The table below lists the calculated density, formation energy and Young's modulus of 17 crystals that contain mercury. All values were obtained with PBEsol in the unnamed plane-wave code.

| crystal | density (g/cm³) | formation energy (eV/atom) | Young's modulus (GPa) |
|---|---|---|---|
| Hg3PbS4 (P-43m) | 7.08 | -0.20 | 20.2 |
| Cd2HgSeS2 (Imm2) | 6.05 | -0.48 | 44.7 |
| HgS (wurtzite) | 7.61 | -0.20 | 43.5 |
| ZnCd3HgS5 (Cm) | 5.37 | -0.58 | 53.4 |
| Cd3HgTeSe2S (Cm) | 6.17 | -0.43 | 39.6 |
| MgHgTe2 (P3m1) | 5.87 | -0.47 | 32.7 |
| Cd4HgS5 (I-4) | 5.42 | -0.55 | 47.5 |
| CuAgHgSnSe4 (I-4) | 6.52 | -0.23 | 46.2 |
| ZnHg3Te2SeS (Cm) | 7.44 | -0.24 | 43.4 |
| MgZn2Hg2Te5 (I-4m2) | 6.28 | -0.36 | 43.6 |
| Zn3HgTe2Se2 (P3m1) | 6.31 | -0.39 | 53.4 |
| Ag2HgSnSe4 (I-42m) | 6.46 | -0.21 | 37.1 |
| Hg5Se2S3 (I-4m2) | 7.82 | -0.20 | 41.4 |
| Ca3HgO4 (P4/mmm) | 5.83 | -2.36 | 156.1 |
| MgZnHgO3 (P3m1) | 7.01 | -1.40 | 72.6 |
| HgSO4 (Pmn2_1) | 6.39 | -1.10 | 52.7 |
| GaCuHg2S4 (I-4) | 6.40 | -0.41 | 65.3 |

In general, the Young's modulus is lower where the formation energy is higher, although the trend is not strict. The trend does not hold for CuAgHgSnSe4 and MgHgTe2. Although the formation energy of CuAgHgSnSe4, -0.23 eV/atom, is higher than that of MgHgTe2, -0.47 eV/atom, its Young's modulus is higher, at 46.2 GPa against 32.7 GPa. Some of these crystals exist only on paper, and calculations of this kind cannot show whether all of them can be made.